**Calculated lattice parameter a and elastic constant C44 of crystals with the rock-salt structure**

This table holds calculated lattice parameter a and elastic constant C44 for 17 crystals with the rock-salt structure. The method was PW91, and the program was SIESTA 5.4.2.

| crystal | a (Å) | C44 (GPa) |
|---|---|---|
| HfN | 4.55 | 120.88 |
| LaP | 6.07 | 33.96 |
| LaN | 5.33 | 75.84 |
| TiN | 4.26 | 166.13 |
| PbSe | 6.25 | 16.37 |
| CdSe | 5.74 | 24.40 |
| CdO | 4.77 | 51.86 |
| MgSe | 5.54 | 42.89 |
| ZrAs | 5.49 | 35.02 |
| NbC | 4.49 | 176.43 |
| SnO | 5.14 | 27.03 |
| ZrSi | 5.41 | 23.17 |
| CsF | 6.06 | 9.47 |
| MgO | 4.28 | 141.38 |
| YS | 5.53 | 23.79 |
| LaO | 5.17 | 52.67 |
| ZrN | 4.61 | 120.65 |

Of all entries, NbC shows the highest elastic constant C44, 176.43 GPa. At the other end is CsF, with 9.47 GPa. In most cases, where the lattice parameter a is larger, the elastic constant C44 is lower. The trend fails for LaP against ZrSi. Lattice parameter a: 6.07 Å and 5.41 Å. Elastic constant C44: 33.96 GPa and 23.17 GPa. The elastic constant C44 of LaP is higher despite the larger lattice parameter a. MgSe and SnO are another exception. MgSe has the larger lattice parameter a, 5.54 Å against 5.14 Å. Yet its elastic constant C44 is higher, 42.89 GPa against 27.03 GPa. Only one element is swapped, moving down its group. The elastic constant C44 shows no steady trend: TiN 166.13 GPa, ZrN 120.65 GPa, HfN 120.88 GPa.